Lattice parameters a of crystals of space group P6_3/mmc that contain arsenic

For 6 crystals of space group P6_3/mmc that contain arsenic, the following table gives the lattice parameters a as calculated with CHGNet 0.3.0 in the chgnet package. Keep in mind that the mean atomic mass column is taken from the formula, not from the calculations.

| crystal | mean atomic mass (u) | a (Å) |
|---|---|---|
| CaIn2As2 | 83.9 | 4.213 |
| SrIn2As2 | 93.4 | 4.388 |
| BaIn2As2 | 103.4 | 4.467 |
| CaAgAs | 74.3 | 4.520 |
| Na3As | 36.0 | 5.093 |
| K5AuAs2 | 67.8 | 5.702 |

A larger lattice parameter a mostly goes with a lower mean atomic mass in this table, although the trend is not strict. Not every crystal fits, though. BaIn2As2 has a larger lattice parameter a than CaIn2As2 (4.467 Å against 4.213 Å), yet a higher mean atomic mass (103.4 u against 83.9 u). With lattice parameter a values of 4.467 Å and 4.520 Å, BaIn2As2 and CaAgAs are hard to tell apart, but their mean atomic mass of 103.4 u and 74.3 u sets them clearly apart. CaIn2As2 4.213 Å, SrIn2As2 4.388 Å, BaIn2As2 4.467 Å: along this series, where one element moves down its group, the lattice parameter a rises at every step. Looking down the lattice parameter a column, the largest value belongs to K5AuAs2 (5.702 Å) and the smallest to CaIn2As2 (4.213 Å).